Listed in the table are the surface energy and mean nearest-neighbour distance of 17 films with (010) faces, computed with PET-OMat-S using the UPET code.

```
crystal         crystal structure    film  surface energy (J/m²)  mean nearest-neighbour distance (Å)
ZnHg2Te3(010)                Imm2   6.9 Å                    0.1                                 2.73
TaNbAl6(010)                 C2/m   9.6 Å                    1.9                                 2.72
PdSn(010)                    Pnma   7.9 Å                    0.9                                 2.68
Ge2TeSe(010)                   Cm  10.1 Å                    0.3                                 2.62
MnW(010)                     Cmmm   8.6 Å                    2.8                                 2.58
SnS(010)                     Pnma  10.1 Å                    0.4                                 2.57
TiMoSi2(010)                P-6m2   5.8 Å                    1.8                                 2.47
FeCoNi(010)                  Imm2   8.8 Å                    2.5                                 2.47
RuAs2(010)                   Pnnm  12.3 Å                    1.2                                 2.44
CuSe2(010)                   Pnnm  15.3 Å                    0.1                                 2.44
AlGaInP3(010)                Imm2   5.9 Å                    0.8                                 2.41
Al4AsP3(010)                   Cm   7.8 Å                    0.8                                 2.36
Mn2AsP(010)                Pmc2_1  11.8 Å                    1.8                                 2.29
WP2(010)                   Cmc2_1  11.2 Å                    1.2                                 2.28
CaSc2ZrO6(010)             P2_1/c  10.3 Å                    0.4                                 2.04
CrPbO4(010)                  Cmmm   6.7 Å                    0.4                                 2.00
LaTaO4(010)                  P2/c   5.7 Å                    0.5                                 1.98
```

The surface energy and the mean nearest-neighbour distance seem to vary independently in this set of crystals, with no clear pattern linking them. ZnHg2Te3(010) stands out with the largest mean nearest-neighbour distance in the table (2.73 Å), while the smallest mean nearest-neighbour distance belongs to LaTaO4(010) (1.98 Å).